**Calculated band gaps for crystals that contain oxygen**

Here are 10 crystals that contain oxygen. The columns show band gaps. These are calculated values. The method is PW91, and the program is FLEUR MaX-R8.1. Before these calculations, the structures were relaxed. The method for that step was PBEsol. The atomic mass column needs no calculation. The formula fixes it.

| crystal | band gap (eV) | mean atomic mass (u) |
|---|---|---|
| LaFeO3 (cubic perovskite) | 0.000 | 48.6 |
| Li2O (Pn-3m) | 2.786 | 10.0 |
| LaNbO4 (P-4m2) | 1.409 | 49.3 |
| CsBiO3 (cubic perovskite) | 0.000 | 78.0 |
| Ba2SrZrTi2O9 (P-3m1) | 2.196 | 46.2 |
| RuBiO3 (R3c) | 0.000 | 71.6 |
| Nd2CuO4 (I4/mmm) | 0.000 | 59.4 |
| YNbO4 (P2/c) | 3.433 | 41.0 |
| Hf2TiSnO8 (Immm) | 1.953 | 54.3 |
| TiSnO4 (Cmmm) | 1.763 | 38.4 |

There is an inverse trend here. Where the band gap is larger, the mean atomic mass is mostly lower. Not every pair fits. Ba2SrZrTi2O9 has the larger band gap, 2.196 eV compared with 1.763 eV for TiSnO4. Its mean atomic mass, 46.2 u, is higher than the 38.4 u of TiSnO4.